## Calculated electronic permittivity and lattice parameter b for crystals of space group Imma that contain oxygen

Below are 6 crystals of space group Imma that contain oxygen. For each, the electronic permittivity and lattice parameter b were calculated with PBEsol, using the unnamed plane-wave code.

| crystal | electronic relative permittivity | b (Å) |
|---|---|---|
| SrSnO3 | 4.47 | 8.04 |
| LiTaTeO6 | 3.93 | 7.24 |
| LiPTeO6 | 3.71 | 6.98 |
| MgGaInO4 | 3.94 | 6.20 |
| ZnAlInO4 | 4.13 | 6.11 |
| ScZnAlO4 | 4.09 | 6.05 |

At the top of the range lies SrSnO3, with an electronic permittivity of 4.47. At the bottom lies LiPTeO6, with 3.71. In this table, the electronic permittivity and the lattice parameter b show no clear relation.